# Maximum gap near the Fermi level and maximum atomic spin moment for point defects in crystals that contain oxygen

We calculated the maximum gap near the Fermi level and maximum atomic spin moment of 10 point defects in crystals that contain oxygen. The method was PW91, and the program was SIESTA. The results are in the table. We did not relax the structures here. That had been done earlier with PBE.

```
crystal      crystal structure                            defect  max. gap near the Fermi level (eV)  max. spin moment of an atom (μB)
Nb2O5                     C2/c      Nb vacancy, cell of 27 atoms                                 1.6                               1.4
LaPO4                 I4_1/amd         N-doped, cell of 36 atoms                                 3.1                               0.8
SnSiO4                  C222_1      Si vacancy, cell of 23 atoms                                 1.1                               1.0
BaTiAl2O6                  R-3        Ni-doped, cell of 40 atoms                                 1.0                               0.7
In2CdO4                 spinel      Cd vacancy, cell of 27 atoms                                 0.7                               0.5
GaInCu2O4                P-3m1      In vacancy, cell of 31 atoms                                 0.3                               0.3
LiNbO3                     R3c      Li vacancy, cell of 39 atoms                                 3.2                               0.1
BPO4                       I-4  B interstitial, cell of 31 atoms                                 2.6                               0.4
MgZnCd2S2O2               Amm2      Cd vacancy, cell of 31 atoms                                 1.4                               0.4
ZrHfSi2O8                  I-4      Zr vacancy, cell of 59 atoms                                 3.5                               0.5
```

Maximum atomic spin moment and maximum gap near the Fermi level showed no clear relation in this table. The largest maximum gap near the Fermi level belonged to the Zr vacancy in ZrHfSi2O8. It came to 3.5 eV. The smallest belonged to the In vacancy in GaInCu2O4, at 0.3 eV.